For 7 cobalt-doped crystals that contain ruthenium, the distance to the site's neighbours and change in volume per atom were calculated with PBE, using VASP, and the results are collected in the table.

```
crystal    crystal structure                      defect  mean distance to neighbours (Å)  change in volume (%)
LiRuF6                   R-3  Co-doped, cell of 32 atoms                           1.7840                 -3.21
IrRuSi4               P4/mmm  Co-doped, cell of 24 atoms                           2.3266                 -1.89
LaAl2Ru2B             P4/mmm  Co-doped, cell of 24 atoms                           2.0457                 -1.14
RuAsP                 Pmn2_1  Co-doped, cell of 24 atoms                           2.3710                 -1.00
Al2NiRu               P4/mmm  Co-doped, cell of 32 atoms                           2.7004                 -0.99
IrRu                    R-3m  Co-doped, cell of 32 atoms                           2.6839                 -0.79
Ru                       hcp  Co-doped, cell of 36 atoms                           2.6723                 -0.58
```

In most pairs of crystals, the one with the larger distance to the site's neighbours also has the larger change in volume per atom. Compare Co-doped Al2NiRu with Co-doped Ru: although Co-doped Al2NiRu has the larger distance to the site's neighbours, 2.7004 Å as opposed to 2.6723 Å, its change in volume per atom (-0.99 %) is smaller than that of Co-doped Ru (-0.58 %). Of all crystals in the table, Co-doped Ru has the largest change in volume per atom, at -0.58 %, and Co-doped LiRuF6 the smallest, at -3.21 %.